# Maximum zone-centre phonon frequency without LO shift, electronic permittivity and minimum optical phonon frequency for a set of crystals that contain platinum

This table holds the maximum zone-centre phonon frequency without LO shift, electronic permittivity and minimum optical phonon frequency that I calculated for 9 crystals that contain platinum. The calculations were done with PBE in VASP. I derived the mean atomic mass from each formula. It is not a calculated result.

```json
[
  {"crystal": "K2PtH6", "structure": "Fm-3m", "max. phonon at Γ, no LO shift (cm⁻¹)": 2082.14, "electronic relative permittivity": 2.7, "mean atomic mass (u)": 31.0, "min. optical phonon at Γ (cm⁻¹)": 102.5},
  {"crystal": "CaPtF6", "structure": "R-3", "max. phonon at Γ, no LO shift (cm⁻¹)": 595.77, "electronic relative permittivity": 2.4, "mean atomic mass (u)": 43.6, "min. optical phonon at Γ (cm⁻¹)": 87.7},
  {"crystal": "CdPtF6", "structure": "R-3", "max. phonon at Γ, no LO shift (cm⁻¹)": 578.92, "electronic relative permittivity": 3.0, "mean atomic mass (u)": 52.7, "min. optical phonon at Γ (cm⁻¹)": 106.1},
  {"crystal": "Sr3CaPtO6", "structure": "R-3c", "max. phonon at Γ, no LO shift (cm⁻¹)": 564.33, "electronic relative permittivity": 4.6, "mean atomic mass (u)": 54.0, "min. optical phonon at Γ (cm⁻¹)": 104.7},
  {"crystal": "Rb2PtF6", "structure": "P-3m1", "max. phonon at Γ, no LO shift (cm⁻¹)": 553.29, "electronic relative permittivity": 2.4, "mean atomic mass (u)": 53.3, "min. optical phonon at Γ (cm⁻¹)": 54.8},
  {"crystal": "Cs2PtCl6", "structure": "Fm-3m", "max. phonon at Γ, no LO shift (cm⁻¹)": 317.58, "electronic relative permittivity": 2.9, "mean atomic mass (u)": 74.8, "min. optical phonon at Γ (cm⁻¹)": 43.2},
  {"crystal": "K2PtCl4", "structure": "P4/mmm", "max. phonon at Γ, no LO shift (cm⁻¹)": 317.11, "electronic relative permittivity": 2.7, "mean atomic mass (u)": 59.3, "min. optical phonon at Γ (cm⁻¹)": 68.2},
  {"crystal": "ZrPtSi", "structure": "half-Heusler", "max. phonon at Γ, no LO shift (cm⁻¹)": 253.82, "electronic relative permittivity": 16.4, "mean atomic mass (u)": 104.8, "min. optical phonon at Γ (cm⁻¹)": 204.5},
  {"crystal": "TiPtSn", "structure": "half-Heusler", "max. phonon at Γ, no LO shift (cm⁻¹)": 205.76, "electronic relative permittivity": 20.7, "mean atomic mass (u)": 120.6, "min. optical phonon at Γ (cm⁻¹)": 175.4}
]
```

On the whole, a higher electronic permittivity goes with a higher minimum optical phonon frequency in this table. This does not hold for Cs2PtCl6 and CaPtF6. Although Cs2PtCl6 has the higher electronic permittivity (2.9 against 2.4), its minimum optical phonon frequency of 43.2 cm⁻¹ is lower than that of CaPtF6, 87.7 cm⁻¹.